Crystals of space group Cmmm that contain cadmium: calculated formation energy and density of states near the Fermi level

For this exercise we take 7 crystals of space group Cmmm that contain cadmium and tabulate their formation energy and density of states near the Fermi level, values that were calculated with PBEsol using VASP. Unlike the other columns, the mean atomic mass needs no calculation of this kind, since it follows from the formula.

| crystal | formation energy (eV/atom) | mean atomic mass (u) | DOS within 0.2 eV of the Fermi level (states/eV per atom) |
|---|---|---|---|
| MgSc2V2Cd | 0.132 | 54.8 | 0.701 |
| Cd2PbS3 | -0.278 | 88.0 | 0.119 |
| ZrInCdNi2 | -0.234 | 87.2 | 0.600 |
| Cd3SnSe4 | -0.470 | 96.5 | 0.157 |
| Cd3PbS4 | -0.523 | 84.1 | 0.095 |
| SrCd2O3 | -1.459 | 60.1 | 0.141 |
| Cd3SnS4 | -0.512 | 73.0 | 0.144 |

If we order the crystals by density of states near the Fermi level, the formation energy mostly increases along the list, so a higher density of states near the Fermi level tends to come with a higher formation energy. One exception is Cd3SnS4 compared with Cd2PbS3. Its density of states near the Fermi level of 0.144 states/eV per atom exceeds the 0.119 states/eV per atom of Cd2PbS3, while its formation energy of -0.512 eV/atom is lower than the -0.278 eV/atom of Cd2PbS3.